# Table: change in volume per atom and density of states near the Fermi level of point defects in crystals that contain zirconium

Below are 10 point defects in crystals that contain zirconium. For each one, the table gives change in volume per atom and density of states near the Fermi level. The values come from LDA calculations in VASP.

| crystal | crystal structure | defect | change in volume (%) | DOS within 0.4 eV of the Fermi level (states/eV per atom) |
|---|---|---|---|---|
| ZrPtSi2 | Pmn2_1 | 25% As | 8.355 | 0.49 |
| ZrCo2 | cubic Laves | Nb-doped, cell of 24 atoms | -0.789 | 1.22 |
| Zr4CdSnC2 | P-6m2 | Pb-doped, cell of 32 atoms | 0.392 | 0.49 |
| ZrS | P4/nmm | Se-doped, cell of 32 atoms | 0.826 | 0.58 |
| ZrHf2Al | Pmm2 | Sc-doped, cell of 32 atoms | 0.158 | 0.94 |
| Zr2HfN3 | P-3m1 | 16.7% F | 3.371 | 0.39 |
| ZrHf3N4 | Imm2 | 16.7% Bi | 5.074 | 0.27 |
| Zr | P6/mmm | 5.56% Ti | -1.305 | 1.07 |
| Zr6NiTe2 | P-62m | 16.7% Hf | -0.646 | 0.69 |
| ZrTiN2 | R-3m | O-doped, cell of 32 atoms | 0.098 | 0.36 |

Change in volume per atom and density of states near the Fermi level tend to move in opposite directions. Where the change in volume per atom is larger, the density of states near the Fermi level is usually lower. Compare Se-doped ZrS with O-doped ZrTiN2. Se-doped ZrS has the larger change in volume per atom: 0.826 % against 0.098 %. Its density of states near the Fermi level is higher, though: 0.58 states/eV per atom against 0.36 states/eV per atom. ZrPtSi2 with 25% As has the largest change in volume per atom, at 8.355 %. Zr with 5.56% Ti has the smallest, at -1.305 %.